Band gaps of crystals that contain strontium

We report the band gaps of 10 crystals that contain strontium. The values were obtained from PBE calculations in CP2K. All structures were first relaxed with r2SCAN, a method other than the one used here. The column for mean atomic mass is derived from the formula, not from the calculations.

```
crystal	structure	mean atomic mass (u)	band gap (eV)
SrHfSnPbO6	Pmmm	68.80	3.31
Sr3P4	Fdd2	55.25	0.87
BaSrHf2O6	Fm-3m	67.79	3.68
Sr2OF2	Cmmm	45.85	2.87
SrZr2PbO6	I-42m	57.33	3.38
Sr3HfTa2O9	Cmmm	63.15	0.00
BaSrNbAlO6	I4/mmm	44.08	0.48
SrZn2Ge2	I4/mmm	72.73	0.00
BaSrZrHfO6	F-43m	59.07	3.41
Sr2MgWO6	Fm-3m	47.94	2.93
```

For these crystals, knowing the band gap says little about the mean atomic mass.